# Comparing crystals that contain hafnium by density of states near the Fermi level and Fermi velocity

Here the calculated density of states near the Fermi level and Fermi velocity are shown for 12 crystals that contain hafnium. The values come from PBE calculations carried out in FLEUR. The mean atomic mass in the table is not a result of the calculations. It follows directly from the chemical formula.

```
crystal      structure  mean atomic mass (u)  DOS within 0.2 eV of the Fermi level (states/eV per atom)  mean Fermi velocity (×10⁵ m/s)
HfCuSb    half-Heusler                 121.3                                                        0.9                             2.6
HfSiCN          P4/mmm                  58.1                                                        0.3                             8.1
HfGa2           P6/mmm                 106.0                                                        0.4                             6.4
Hf2TeN            Pmm2                 124.6                                                        0.5                             3.6
Hf2NiRu        Heusler                 129.2                                                        0.8                             3.9
LuHfNbAl          Pmm2                 118.3                                                        1.3                             2.5
ZrHfCN            P3m1                  73.9                                                        0.4                             3.9
ZrHfCN             R3m                  73.9                                                        0.2                             8.4
HfTi3             Pmmm                  80.5                                                        1.7                             2.7
HfH2          fluorite                  60.2                                                        0.4                             2.8
HfNbC2          P4/mmm                  73.9                                                        0.3                             6.9
Hf2CN           P4/mmm                  95.7                                                        0.2                             8.9
```

As a general tendency, the Fermi velocity and the density of states near the Fermi level move in opposite directions: crystals whose Fermi velocity is higher usually have a lower density of states near the Fermi level. One exception is Hf2NiRu compared with HfH2: its Fermi velocity is higher, 3.9 ×10⁵ m/s against 2.8 ×10⁵ m/s, but its density of states near the Fermi level of 0.8 states/eV per atom is higher than the 0.4 states/eV per atom of HfH2.